Below are 13 crystals of four elements with their minimum direct gaps. The values come from calculations with PBEsol, run in CP2K. The geometries come from an earlier relaxation with PBE. The mean atomic mass was not calculated with the other values. It is taken from the formula.

```
crystal	mean atomic mass (u)	minimum direct gap (eV)
LaYAl2O6 (R32)	37.78	4.61
La2AlGaO6 (R-3)	47.05	4.42
LaLuTa2O8 (P2)	66.98	4.16
Mg2SiSnO6 (R3)	29.14	3.39
CaSc2HfO6 (R32)	40.45	2.91
ZrAl2PbO6 (R32)	44.84	2.79
Ca2SnTeO6 (C2/m)	42.25	1.90
Ba2MgTeO6 (Fm-3m)	52.26	1.65
ScTaSn2O6 (P4/mmm)	55.93	1.55
TaPb2AsO6 (Fm-3m)	76.63	1.27
HfTiSi8C10 (Cm)	28.56	0.96
TaPb2SbO6 (Fm-3m)	81.31	0.46
Y2AlGa2N5 (I4mm)	41.43	0.32
```

In this table, the minimum direct gap does not clearly track the mean atomic mass. The 3 crystals that contain lanthanum have a mean minimum direct gap of 4.40 eV. The rest average 1.72 eV.